For this exercise, 17 crystals that contain tantalum were calculated with MACE-MPA-0 in MACE, and the table gives their minimum optical phonon frequency, Poisson's ratio, transverse speed of sound and Young's modulus.

| crystal | min. optical phonon at Γ (cm⁻¹) | Poisson's ratio | transverse speed of sound (km/s) | Young's modulus (GPa) |
|---|---|---|---|---|
| TaNbMo2 (Cmm2) | 88 | 0.3596 | 2.7 | 219 |
| TiTaGe2 (Pmm2) | 66 | 0.3640 | 2.2 | 122 |
| TaWSi2 (Pmc2_1) | 49 | 0.3372 | 2.6 | 211 |
| Ta12AlAgPt2 (P2/m) | 55 | 0.3165 | 2.3 | 220 |
| ScTaO4 (P2_1) | 105 | 0.3009 | 3.6 | 243 |
| TaNb5N6 (P3m1) | 42 | 0.4097 | 2.3 | 120 |
| Ta2NbC3 (Immm) | 102 | 0.2643 | 4.1 | 521 |
| Ta2NbCN2 (Pm) | 82 | 0.3610 | 2.7 | 226 |
| Lu2TaNbO8 (C2) | 100 | 0.3071 | 2.9 | 184 |
| TaVBe2Ga2 (P-6m2) | 146 | 0.2367 | 3.5 | 251 |
| TaVGe2 (R-3m) | 115 | 0.3229 | 2.4 | 144 |
| Na3TaH6O7 (R3) | 117 | 0.2620 | 2.4 | 51 |
| Ti3Ta2CuRh4 (P4mm) | 44 | 0.3614 | 2.3 | 161 |
| Ta2Co9W (R3m) | 85 | 0.2966 | 3.0 | 296 |
| Ta2Nb4C3 (C2/m) | 114 | 0.3265 | 3.1 | 262 |
| Ta2Al3C4 (P6_3/mmc) | 42 | 0.2744 | 3.9 | 320 |
| Hf2TaNiSi4 (Pm) | 84 | 0.3364 | 2.5 | 161 |

As a rule, the Young's modulus and the transverse speed of sound rise together here, although the rule need not hold for every pair. Not every pair follows this. Although Ta12AlAgPt2 has a higher Young's modulus than Hf2TaNiSi4 (220 GPa against 161 GPa), its transverse speed of sound is lower (2.3 km/s against 2.5 km/s).